# Table of band gap, electron affinity, mean nearest-neighbour distance and ionisation energy for films with (10-10) faces that contain bromine

Here we look at 7 films with (10-10) faces that contain bromine. Their band gap, electron affinity, mean nearest-neighbour distance and ionisation energy were calculated in VASP 6.6.1 with r2SCAN, and the table below shows the results.

| crystal | crystal structure | film | band gap (eV) | electron affinity (eV) | mean nearest-neighbour distance (Å) | ionisation energy (eV) |
|---|---|---|---|---|---|---|
| Cs2ScCoBr6(10-10) | P-3m1 | 19.7 Å | 1.1 | 2.402 | 2.8692 | 3.48 |
| KAgBr2(10-10) | P-3m1 | 3.7 Å | 2.9 | 2.700 | 2.8967 | 5.56 |
| Mg4PBr5(10-10) | P-62m | 13.6 Å | 2.9 | 2.896 | 2.5401 | 5.78 |
| CsCdBr3(10-10) | P6_3/mmc | 13.2 Å | 3.7 | 2.357 | 2.9755 | 6.08 |
| Cs2MgCdBr6(10-10) | P-3m1 | 13.1 Å | 4.0 | 2.059 | 2.9014 | 6.11 |
| Cs3BrCl2(10-10) | P-3m1 | 8.6 Å | 4.2 | 1.201 | 3.2896 | 5.36 |
| CsCaBr3(10-10) | P6_3/mmc | 13.4 Å | 4.9 | 1.453 | 3.0596 | 6.38 |

On the whole, the mean nearest-neighbour distance falls as the electron affinity rises: where the electron affinity is larger, the mean nearest-neighbour distance is usually smaller. You can see an exception in KAgBr2(10-10) and Cs2ScCoBr6(10-10): KAgBr2(10-10) has the larger electron affinity of the two, 2.700 eV compared with 2.402 eV, and still its mean nearest-neighbour distance (2.8967 Å) is larger than that of Cs2ScCoBr6(10-10) (2.8692 Å). The mean nearest-neighbour distance is largest for Cs3BrCl2(10-10), at 3.2896 Å, and smallest for Mg4PBr5(10-10), at 2.5401 Å.